We run GPAW with PBEsol on 12 crystals of space group Fd-3m that contain sulfur and report their calculated formation energies in the table. The formula alone fixes the mean atomic mass, so the calculations do not affect it.

| crystal | formation energy (eV/atom) | mean atomic mass (u) |
|---|---|---|
| Pb2SeS | -0.5413 | 131.36 |
| Pt3S4 | -0.3763 | 101.93 |
| PbSnS2 | -0.5082 | 97.51 |
| WS2 | -0.5401 | 82.65 |
| CsW2S6 | -0.4704 | 76.99 |
| NaSnS2 | -0.7349 | 51.45 |
| Co3S4 | -0.5745 | 43.58 |
| Fe3S4 | -0.4915 | 42.25 |
| MnS2 | -0.5817 | 39.69 |
| TiS2 | -1.3476 | 37.33 |
| CaMgS2 | -1.8346 | 32.13 |
| Al3S4 | -0.9777 | 29.88 |

The formation energy reaches its maximum for Pt3S4 (-0.3763 eV/atom) and its minimum for CaMgS2 (-1.8346 eV/atom). Crystals with a higher mean atomic mass mostly have a higher formation energy as well. Pb2SeS and CsW2S6 run against this tendency: Pb2SeS has the higher mean atomic mass of the two (131.36 u against 76.99 u), yet its formation energy, -0.5413 eV/atom, is lower than that of CsW2S6, -0.4704 eV/atom.